**Computed volume per atom and band gap in crystals of two elements**

This table gives calculated values of the volume per atom and band gap for 13 crystals of two elements. The calculations used PBEsol+D3(BJ) as implemented in GPAW. The mean atomic mass in the table is not a result of the calculations but follows directly from the chemical formula.

```
crystal,volume per atom (Å³),band gap (eV),mean atomic mass (u)
Sb2Te3 (R-3m),29.671,0.0,125
InSb (R-3m),26.198,0.0,118
Sb2Se3 (R-3m),24.742,0.0,96
InP (zinc blende),24.631,0.7,73
ZnSe (P4_2/mnm),22.802,1.5,72
BaCl2 (Pnma),27.280,4.8,69
SrZn5 (P6/mmm),16.935,0.0,69
Ga3Cu2 (P-3m1),14.396,0.0,67
LiCd (Fd-3m),16.835,0.0,60
ZnS (P6_3mc),18.677,2.2,49
MgCl2 (R-3m),20.869,5.5,32
CaO (rock salt),13.245,3.6,28
MgH2 (rutile),9.644,3.5,9
```

- Of the crystals in the table, Sb2Te3 has the largest volume per atom at 29.671 Å³, and MgH2 has the smallest, at 9.644 Å³.
- On the whole, the mean atomic mass and the volume per atom rise together: where the mean atomic mass is higher, the volume per atom is mostly larger too.
- One counterexample is Ga3Cu2, whose mean atomic mass of 67 u is higher than that of MgCl2 (32 u), although its volume per atom, 14.396 Å³, is smaller than the 20.869 Å³ of MgCl2.
- InP and BaCl2 also go against the trend. InP has the higher mean atomic mass of the two, 73 u against 69 u, and still its volume per atom is smaller, with 24.631 Å³ for InP and 27.280 Å³ for BaCl2.
- Of the crystals listed, 3 contain antimony. Their mean volume per atom is 26.870 Å³, while that of the others is 18.531 Å³.